I used the chgnet package with CHGNet 0.3.0 to calculate the elastic constant C11, longitudinal speed of sound and elastic constant C13 of the 12 crystals of four elements in this table.

```
crystal     structure  C11 (GPa)  longitudinal speed of sound (km/s)  C13 (GPa)
Sr3Zr2HfO9     P4/mmm        304                                 6.6       84.8
Ca3TiCoO6        R-3c        156                                 6.4       60.8
Sr2HfMnO6      P4/mmm        236                                 5.9       72.3
La2TiNiO6      P4/mmm        296                                 6.0      105.8
Ba2VBiO6       P4/mmm        216                                 5.0       45.5
ZrHfGeO6         P3m1        317                                 6.6      219.6
BaCaMn2O6      P4/mmm        187                                 5.1       79.1
Sr2ZrMnO6      P4/mmm        240                                 6.5       78.2
Sr2TiMnO6      P4/mmm        213                                 6.7       88.5
Ca2VGeO6       P4/mmm        259                                 7.7      127.8
V3GeS4O         P-6m2         93                                 5.7       70.5
Hf2TiNbO8       P-42m        288                                 5.9      152.1
```

Sorting by elastic constant C11 roughly sorts by elastic constant C13 too, since higher elastic constants C11 tend to come with higher elastic constants C13. An exception is Sr3Zr2HfO9: its elastic constant C11 is higher than that of Ca2VGeO6 (304 GPa against 259 GPa), yet its elastic constant C13 is lower (84.8 GPa against 127.8 GPa). The elastic constant C11 ranges from 93 GPa for V3GeS4O to 317 GPa for ZrHfGeO6. The elastic constant C11 shows no steady trend down the group: Sr2TiMnO6 213 GPa, Sr2ZrMnO6 240 GPa, Sr2HfMnO6 236 GPa. Among the entries, 4 crystals contain hafnium. Their mean elastic constant C11 is 286 GPa, while the others average 208 GPa.